For 10 point defects in crystals that contain boron we have calculated the maximum gap near the Fermi level, outward shift of the neighbours, defect formation energy and maximum shift of a host atom with PBEsol, using VASP 6.6.1, and the results are collected in the following table.

| crystal | crystal structure | defect | max. gap near the Fermi level (eV) | mean outward shift of neighbours (Å) | defect formation energy (eV) | max. shift of a host atom (Å) |
|---|---|---|---|---|---|---|
| GaInB2N4 | I-4 | In-on-B antisite (site 2 of 2), cell of 32 atoms | 2.179 | 0.4 | 5.52 | 0.42 |
| BN | Cmc2_1 | B-on-N antisite, −3% biaxial strain in the (10-10) plane, cell of 32 atoms | 2.761 | 0.1 | 10.96 | 0.16 |
| Al2B3N5 | Cm | Al vacancy (site 2 of 2), cell of 29 atoms | 3.071 | 0.0 | 6.86 | 0.19 |
| BP | zinc blende | B vacancy, cell of 31 atoms | 0.481 | 0.0 | 3.89 | 0.01 |
| FeBO3 | R-3c | B-on-Fe antisite, cell of 40 atoms | 0.654 | -0.1 | -0.35 | 0.33 |
| BaB2S4 | Cc | B-on-S antisite (site 1 of 4), cell of 28 atoms | 1.046 | -0.1 | 3.73 | 0.89 |
| LiBO2 | I-42d | O vacancy, cell of 31 atoms | 5.024 | -0.1 | 6.89 | 0.17 |
| Li3BS3 | Pnma | S vacancy (site 2 of 2), cell of 27 atoms | 1.366 | -0.2 | 3.90 | 0.27 |
| BPO4 | I-4 | O vacancy, cell of 29 atoms | 6.360 | -0.3 | 4.59 | 0.53 |
| GaBAsP | R3m | B-on-As antisite, −1.2% biaxial strain in the (0001) plane, cell of 28 atoms | 0.343 | -0.3 | 2.43 | 0.41 |

As a broad tendency, the crystals with the larger maximum gap near the Fermi level are also those with the higher defect formation energy, but the tendency admits exceptions. The tendency does not hold for the O vacancy in BPO4 and the B-on-N antisite in BN. Here the crystal with the larger maximum gap near the Fermi level, the O vacancy in BPO4 (6.360 eV against 2.761 eV), has the lower defect formation energy: 4.59 eV against 10.96 eV. The highest defect formation energy in the table belongs to the B-on-N antisite in BN (10.96 eV), the lowest to the B-on-Fe antisite in FeBO3 (-0.35 eV). Among the 3 crystals that contain nitrogen, the mean defect formation energy is 7.78 eV. The remaining crystals have a mean of 3.58 eV.